**Table of volume per atom and formation energy for crystals of space group P-6m2 that contain rhodium**

The table lists volume per atom and formation energy for 7 crystals of space group P-6m2 that contain rhodium. All values were calculated with PBE in GPAW 26.7.0.

| crystal | volume per atom (Å³) | formation energy (eV/atom) |
|---|---|---|
| CuRh3 | 13.817 | 0.067 |
| Co3Rh | 12.005 | 0.051 |
| Cu6PtRh | 12.892 | −0.026 |
| MnCoRh6 | 13.688 | −0.030 |
| Rh6GePb | 15.379 | −0.041 |
| Al3Cu3Rh2 | 14.694 | −0.353 |
| Al6CoRh | 14.893 | −0.500 |

The formation energy ranges from −0.500 eV/atom for Al6CoRh to 0.067 eV/atom for CuRh3. The data show an inverse tendency. A higher formation energy generally comes with a smaller volume per atom. The tendency does not hold for every pair. For CuRh3, the formation energy is higher than for Cu6PtRh (0.067 eV/atom and −0.026 eV/atom), but the volume per atom is larger (13.817 Å³ and 12.892 Å³).